### Crystals that contain manganese: calculated net spin moment per atom and band gap

In a series of VASP calculations with HSE03, the net spin moment per atom and band gap were determined for 6 crystals that contain manganese, and the table summarizes the outcome. All calculations start from crystal structures that had been relaxed beforehand with rev-vdW-DF2. The column giving the mean atomic mass is determined by the formula of each crystal rather than by the calculations.

```json
[
  {"crystal": "MnNiP2S6", "structure": "C2", "net moment per atom (μB)": 0.30, "band gap (eV)": 2.0, "mean atomic mass (u)": 36.8},
  {"crystal": "MnIn2GeTe5", "structure": "P3m1", "net moment per atom (μB)": 0.55, "band gap (eV)": 0.0, "mean atomic mass (u)": 110.6},
  {"crystal": "MnGeBi2Te5", "structure": "P3m1", "net moment per atom (μB)": 0.56, "band gap (eV)": 0.8, "mean atomic mass (u)": 131.5},
  {"crystal": "MnCl2", "structure": "R-3m", "net moment per atom (μB)": 1.67, "band gap (eV)": 4.2, "mean atomic mass (u)": 41.9},
  {"crystal": "MnPS3", "structure": "C2/m", "net moment per atom (μB)": 0.00, "band gap (eV)": 2.4, "mean atomic mass (u)": 36.4},
  {"crystal": "MnGa2GeTe5", "structure": "P3m1", "net moment per atom (μB)": 0.45, "band gap (eV)": 0.0, "mean atomic mass (u)": 100.6}
]
```

On the whole, the net spin moment per atom is larger where the mean atomic mass is higher, even if not every pair of crystals follows this pattern. Not all crystals follow the trend, as MnIn2GeTe5 and MnCl2 show. The mean atomic mass is higher for MnIn2GeTe5 (110.6 u versus 41.9 u), but the net spin moment per atom of MnIn2GeTe5, 0.55 μB, is smaller than that of MnCl2, 1.67 μB. The calculated net spin moment per atom reaches its largest value for MnCl2, namely 1.67 μB, and its smallest for MnPS3, namely 0.00 μB.